Table of maximum zone-centre phonon frequency without LO shift and mean nearest-neighbour distance for crystals that contain aluminium

The following table covers 6 crystals that contain aluminium. Their maximum zone-centre phonon frequency without LO shift and mean nearest-neighbour distance are not measured values but results of PBEsol+U calculations that I carried out with VASP.

<table>
<tr><th>crystal</th><th>structure</th><th>max. phonon at Γ, no LO shift (cm⁻¹)</th><th>mean nearest-neighbour distance (Å)</th></tr>
<tr><td>ZnAlSeN</td><td>R3m</td><td>530.3</td><td>2.06</td></tr>
<tr><td>ZnAlPSe</td><td>R3m</td><td>435.5</td><td>2.36</td></tr>
<tr><td>ZnAlSbSe</td><td>R3m</td><td>345.9</td><td>2.51</td></tr>
<tr><td>MnAl</td><td>CsCl type</td><td>346.6</td><td>2.52</td></tr>
<tr><td>TiAl</td><td>CsCl type</td><td>322.9</td><td>2.73</td></tr>
<tr><td>ScAl</td><td>CsCl type</td><td>290.5</td><td>2.90</td></tr>
</table>

The maximum zone-centre phonon frequency without LO shift ranges from 290.5 cm⁻¹ for ScAl to 530.3 cm⁻¹ for ZnAlSeN. A larger mean nearest-neighbour distance usually goes with a lower maximum zone-centre phonon frequency without LO shift in this table. The tendency does not hold for MnAl and ZnAlSbSe. The mean nearest-neighbour distance is 2.52 Å for MnAl and 2.51 Å for ZnAlSbSe, so it is larger for MnAl, whereas the maximum zone-centre phonon frequency without LO shift of MnAl (346.6 cm⁻¹) is higher than that of ZnAlSbSe (345.9 cm⁻¹). Crystals that contain selenium, of which there are 3, average 437.2 cm⁻¹ in maximum zone-centre phonon frequency without LO shift, while the others average 320.0 cm⁻¹.